### Properties of sheets that contain hafnium: ionisation energy and layer spacing

Calculations with PBE+D3(BJ) in GPAW supplied the ionisation energy and layer spacing shown below for 12 sheets that contain hafnium.

```
crystal	form	ionisation energy (eV)	layer spacing (Å)
ZrHfSe3S	2 layers	5.620	6.0289
Zr2HfSnSe8	2 layers	5.640	6.1083
HfSeS	parallel, S over Se	5.717	6.5224
HfSn2Se6	2 layers	5.792	6.0903
ZrHf2Se2S4	2 layers	5.917	5.9123
HfS2	5 layers	6.246	5.7806
HfTiN2Cl2	2 layers	6.337	7.9575
Zr2Hf3S10	2 layers	6.346	5.7717
ZrHfS4	2 layers	6.348	5.7663
HfSnS4	2 layers	6.526	5.8414
HfSn3S8	2 layers	6.572	5.8470
HfO2	3 layers	7.828	4.6994
```

Crystals with a higher ionisation energy tend to have a smaller layer spacing, although the relation is not strict. One exception is HfTiN2Cl2: its ionisation energy of 6.337 eV is higher than the 5.620 eV of ZrHfSe3S, but its layer spacing, 7.9575 Å, is larger than that of ZrHfSe3S, 6.0289 Å. Although the ionisation energy of HfTiN2Cl2 (6.337 eV) is close to that of ZrHfS4 (6.348 eV), the layer spacing is 7.9575 Å for the one and 5.7663 Å for the other. The layer spacing ranges from 4.6994 Å for HfO2 to 7.9575 Å for HfTiN2Cl2.